**Results for crystals of space group Pmc2_1 that contain nitrogen: lattice parameter a and lattice parameter b**

Listed are 7 crystals of space group Pmc2_1 that contain nitrogen with their lattice parameter a and lattice parameter b, as calculated in CP2K with LDA.

| crystal | a (Å) | b (Å) |
|---|---|---|
| AlBN2 | 2.79 | 4.9624 |
| GaAlN2 | 3.12 | 5.3981 |
| InAlN2 | 3.27 | 5.7169 |
| GaInN2 | 3.32 | 5.8147 |
| ScGaN2 | 3.33 | 5.8924 |
| ScInN2 | 3.51 | 6.0491 |
| YGaN2 | 3.48 | 6.2606 |

Of the crystals listed, YGaN2 had the largest lattice parameter b, 6.2606 Å, and AlBN2 the smallest lattice parameter b, 4.9624 Å. A tendency showed between lattice parameter a and lattice parameter b: the two mostly rose together. The comparison of ScInN2 with YGaN2 ran the other way. With 3.51 Å against 3.48 Å, ScInN2 had the larger lattice parameter a, yet its lattice parameter b of 6.0491 Å was smaller than the 6.2606 Å of YGaN2.